## Table of minimum optical phonon frequency, mean nearest-neighbour distance, density and maximum zone-centre phonon frequency without LO shift for crystals that contain aluminium

The table gives calculated values for 18 crystals that contain aluminium. It shows the minimum optical phonon frequency, mean nearest-neighbour distance, density and maximum zone-centre phonon frequency without LO shift. We used LDA in SIESTA for all of them.

| crystal | structure | min. optical phonon at Γ (cm⁻¹) | mean nearest-neighbour distance (Å) | density (g/cm³) | max. phonon at Γ, no LO shift (cm⁻¹) |
|---|---|---|---|---|---|
| Al2O3 | R-3c | 307.75 | 1.8440 | 4.058 | 767.6 |
| MnAlRu2 | Heusler | 230.03 | 2.5396 | 9.352 | 356.9 |
| LiAl3 | Cu3Au type | 219.74 | 2.8052 | 2.337 | 382.5 |
| NbAlRu2 | Heusler | 203.75 | 2.6408 | 9.430 | 313.9 |
| LiAl2Pd | Heusler | 202.13 | 2.5979 | 5.147 | 450.7 |
| Ti3AlN | Pm-3m | 180.65 | 2.1979 | 4.582 | 683.4 |
| Al2CoPt | Heusler | 159.05 | 2.5368 | 10.173 | 348.5 |
| AlRu2W | Heusler | 146.11 | 2.6162 | 12.436 | 324.8 |
| AlBP2 | R3m | 131.09 | 2.0720 | 2.646 | 723.5 |
| MgAl2S4 | spinel | 126.22 | 2.4043 | 2.648 | 435.1 |
| LiAlPtSn | F-43m | 124.67 | 2.7386 | 9.129 | 347.6 |
| AlCd | Fd-3m | 103.85 | 2.9085 | 6.111 | 177.0 |
| AlBAs2 | R3m | 86.68 | 2.1747 | 4.332 | 640.9 |
| AlGa2As2P | I-4m2 | 80.13 | 2.4029 | 4.441 | 395.1 |
| AlBPN | P-6m2 | 51.42 | 1.8265 | 2.475 | 1054.3 |
| AlIn2Sb2P | I-4m2 | 49.84 | 2.6153 | 5.048 | 334.9 |
| AlGa3SbP3 | P3m1 | 43.50 | 2.3877 | 4.262 | 453.3 |
| VAl2 | P6/mmm | -27.04 | 2.5332 | 4.129 | 422.2 |

The largest mean nearest-neighbour distance belongs to AlCd, with 2.9085 Å. The smallest mean nearest-neighbour distance belongs to AlBPN, with 1.8265 Å. There is a trend in the table. Crystals with a higher maximum zone-centre phonon frequency without LO shift tend to have a smaller mean nearest-neighbour distance. LiAl3 and AlIn2Sb2P go against this trend. The maximum zone-centre phonon frequency without LO shift of LiAl3 is higher (382.5 cm⁻¹ against 334.9 cm⁻¹). But its mean nearest-neighbour distance is larger (2.8052 Å against 2.6153 Å). Any negative frequency in the table is really an imaginary one. It means that this form of the structure is not stable. These calculations do not show whether all of these crystals can be made. Some of them exist only on paper.